Table of volume per atom and density for crystals of the CdI2 type that contain carbon

UPET calculations at the PET-OMat-S level gave the volume per atom and density of the 6 crystals of the CdI2 type that contain carbon listed here.

```
crystal  volume per atom (Å³)  density (g/cm³)
Sc2C                   18.075              3.1
V2C                    10.905              5.8
Nb2C                   14.305              7.7
Mo2C                   12.582              9.0
Hf2C                   16.568             12.3
Ta2C                   13.936             14.9
```

- There is no evident relation between density and volume per atom in these data.
- Density is the mean atomic mass divided by the volume per atom. With mass in u and volume in Å³, multiplying by 1.6605 gives g/cm³.
- The largest volume per atom belongs to Sc2C, the smallest to V2C.